The table below lists the band gap and formation energy of 9 crystals that contain gallium, as they were calculated with PBE+D3(BJ) in GPAW 26.7.0.

| crystal | band gap (eV) | formation energy (eV/atom) |
|---|---|---|
| MgGa2O4 (spinel) | 3.2 | −2.206 |
| Ga4TeSe3 (Cm) | 0.6 | −0.489 |
| Ga2Tl2TeSe3 (P3m1) | 0.0 | −0.278 |
| Ga2Sb4Te3Se6 (Cm) | 0.0 | −0.268 |
| GaSb3Te4Se2 (Cm) | 0.0 | −0.194 |
| Ba2GaAuH8 (P4mm) | 0.0 | −0.140 |
| GaAgSeS (P-6m2) | 0.0 | −0.113 |
| GaAuTeSe (P3m1) | 0.0 | −0.024 |
| GaN (WC type) | 0.0 | 0.337 |

In most cases, a crystal with a higher formation energy than another had a smaller band gap. Of all the crystals listed, GaN had the highest formation energy and MgGa2O4 the lowest. Band gaps calculated with PBE+D3(BJ) are usually smaller than measured ones.